Calculated values of the effective electron mass, minimum direct gap and effective hole mass are reported for 6 crystals that contain hydrogen. CP2K 2026.2 was used throughout, with PBE+D3(BJ) as the method. The atomic positions and cell parameters had been optimized with PBEsol before these calculations were performed.

```
crystal,structure,electron mass (mₑ),minimum direct gap (eV),hole mass (mₑ)
NaP2HO6,R32,0.290,1.9,2.25
Ag2HIO,Pnma,0.293,1.5,1.48
NaZnSiHO4,P2_12_12_1,0.442,3.6,2.13
CaLiGeHO4,P2_1,0.475,4.3,1.78
CaLiSiHO4,P2_1,0.500,5.3,1.61
CsKH2F4,I422,0.526,6.6,2.96
```

Crystals with a larger effective electron mass tend to have a larger minimum direct gap as well. An exception is found for Ag2HIO and NaP2HO6. The effective electron mass of Ag2HIO is larger (0.293 mₑ against 0.290 mₑ), yet its minimum direct gap is smaller (1.5 eV against 1.9 eV).